We calculated the minimum optical phonon frequency and Young's modulus of 10 crystals of space group Pmmm with MACE-MPA-0 in MACE, and the table summarizes the results.

```
crystal      min. optical phonon at Γ (cm⁻¹)  Young's modulus (GPa)
FeCoNiPd                               135.2                 233.30
Co3Pd                                  120.6                 233.68
FeCoPdPt                               106.6                 241.08
Sr2MnAlO5F                              99.5                 231.89
BaSrGa4                                 65.9                  64.37
Ti3VSi4                                 60.6                 131.22
Ta3NbRu4                                26.8                 181.22
NiPd3Si8                               -33.0                  54.84
Al7NiCu4                               -78.8                 130.93
Mg2Pb2Te3Se                           -130.9                  57.37
```

FeCoNiPd has the highest minimum optical phonon frequency in the table (135.2 cm⁻¹), and Mg2Pb2Te3Se the lowest (-130.9 cm⁻¹). Crystals with a higher Young's modulus mostly have a higher minimum optical phonon frequency as well, though this is a tendency and not a strict rule. The trend does not hold for FeCoPdPt and FeCoNiPd. The Young's modulus is 241.08 GPa for FeCoPdPt and 233.30 GPa for FeCoNiPd, while the minimum optical phonon frequency is 106.6 cm⁻¹ and 135.2 cm⁻¹ respectively, so the minimum optical phonon frequency of FeCoPdPt is lower. With Young's moduli of 131.22 GPa and 130.93 GPa, Ti3VSi4 and Al7NiCu4 are hardly different in this respect. Their minimum optical phonon frequencies, 60.6 cm⁻¹ and -78.8 cm⁻¹, are clearly apart.

A word on the phonon frequencies listed here: by convention a negative value stands for an imaginary frequency, and any such value shows that the structure is unstable in this form.